Crystals that contain tin: maximum zone-centre phonon frequency without LO shift, mean nearest-neighbour distance, minimum optical phonon frequency and formation energy

For 14 crystals that contain tin, the maximum zone-centre phonon frequency without LO shift, mean nearest-neighbour distance, minimum optical phonon frequency and formation energy below were calculated with PET-OMat-S using UPET.

\begin{tabular}{lrrrrr}
\hline
crystal & structure & max. phonon at Γ, no LO shift (cm⁻¹) & mean nearest-neighbour distance (Å) & min. optical phonon at Γ (cm⁻¹) & formation energy (eV/atom) \\
\hline
Zn2SnTe2Se & P-3m1 & 146.90 & 2.8759 & -66.4 & -0.2556 \\
Ag3Au2PdSn2 & Pm & 148.45 & 2.9226 & 37.1 & -0.1373 \\
CsSnBr3 & Pnma & 162.82 & 3.0925 & -25.3 & -1.3709 \\
Cu2Ag3PdSn2 & Pm & 172.62 & 2.8101 & 53.1 & -0.0612 \\
Cu5PdSn2 & Pmm2 & 206.53 & 2.6603 & 73.4 & -0.1038 \\
CoSnSb2 & R3m & 227.35 & 2.5631 & 29.8 & 0.2180 \\
CoCu2Au3Sn6 & P-3m1 & 245.09 & 2.6718 & 34.0 & -0.1038 \\
Mn2SiSn & P-6m2 & 356.13 & 2.4997 & 88.8 & -0.0632 \\
Ta4V6SiSn & P-3m1 & 406.63 & 2.6125 & 81.3 & -0.1939 \\
BeSnS2 & P-4m2 & 499.24 & 2.3139 & 104.8 & -0.4439 \\
Si6SnC & Cm & 720.83 & 2.1772 & 77.1 & 0.2067 \\
Si6GeSnC4 & Cm & 748.19 & 2.0122 & 73.4 & 0.2473 \\
VTlSnC & P3m1 & 797.08 & 2.1711 & 32.2 & 0.9386 \\
Si2SnC3 & P6\_3mc & 894.06 & 1.9294 & 72.4 & 0.2294 \\
\hline
\end{tabular}

As a rule, the mean nearest-neighbour distance is smaller where the formation energy is higher. Against this, Cu2Ag3PdSn2 has a higher formation energy than BeSnS2 (-0.0612 eV/atom against -0.4439 eV/atom) but a larger mean nearest-neighbour distance (2.8101 Å against 2.3139 Å).

Negative entries in the phonon table denote imaginary frequencies. Their presence shows that the structure is not stable in this form. Such calculations leave open whether all of these crystals can be made, and some have never existed beyond paper.